The table below lists the longitudinal speed of sound, transverse speed of sound and elastic constant C44 of 12 crystals that contain germanium. All values were calculated with PET-OMat-S in UPET.

| crystal | structure | longitudinal speed of sound (km/s) | transverse speed of sound (km/s) | C44 (GPa) |
|---|---|---|---|---|
| VW2Si5Ge | I4mm | 6.690 | 4.11 | 164.68 |
| WMoSi2Ge2 | P4mm | 6.326 | 3.90 | 144.35 |
| NbCo6Si2Ge4 | P-6m2 | 6.339 | 3.64 | 95.65 |
| SiGeO4 | F-43m | 8.739 | 4.15 | 62.75 |
| Si5Ge | P3m1 | 7.532 | 4.54 | 52.42 |
| W5Ge3 | P6_3/mcm | 4.418 | 1.98 | 47.69 |
| Ge8Te4SeS3 | R-3m | 3.851 | 2.27 | 46.61 |
| SiGe | P-6m2 | 6.101 | 3.68 | 44.85 |
| CoGe2 | fluorite | 5.024 | 2.44 | 44.48 |
| Ge11Pb5 | P3m1 | 3.329 | 1.84 | 19.60 |
| GeSnTeSe | P4/mmm | 3.646 | 2.04 | 13.37 |
| NaGe2 | CdI2 type | 3.454 | 1.79 | 7.02 |

The highest transverse speed of sound in this set belongs to Si5Ge (4.54 km/s) and the lowest to NaGe2 (1.79 km/s). In most pairs of crystals, the one with the higher transverse speed of sound also has the higher longitudinal speed of sound. The transverse speed of sound of WMoSi2Ge2 is higher than that of NbCo6Si2Ge4, 3.90 km/s compared with 3.64 km/s, and still its longitudinal speed of sound is lower: 6.326 km/s for WMoSi2Ge2, 6.339 km/s for NbCo6Si2Ge4. Splitting the table into the 6 crystals that contain silicon and the rest gives mean transverse speed of sound values of 4.00 km/s and 2.06 km/s.